### Calculated values of band gaps for crystals that contain lithium

The table lists 8 crystals that contain lithium together with their band gaps, calculated with PBE0 in VASP. The geometries on which these values rest were obtained by relaxation with PBEsol. Unlike the other columns, the mean atomic mass is obtained from the formula and not from calculation.

| crystal | mean atomic mass (u) | band gap (eV) |
|---|---|---|
| Li2TiO3 (Immm) | 18 | 4.34 |
| LiAlSi (half-Heusler) | 21 | 1.13 |
| Li2Al2SiGe (P-4m2) | 28 | 0.91 |
| LiNbO3 (R3c) | 30 | 5.73 |
| Li2SnN2 (P-3m1) | 32 | 3.90 |
| LiIO3 (P6_3) | 36 | 5.41 |
| Li2NbBiO6 (R3) | 41 | 3.61 |
| LiAgSe (P4/nmm) | 65 | 1.67 |

Within this table, the mean atomic mass and the band gap show no clear relation. Of the crystals listed, 4 contain oxygen. Their mean band gap is 4.77 eV, while that of the others is 1.90 eV.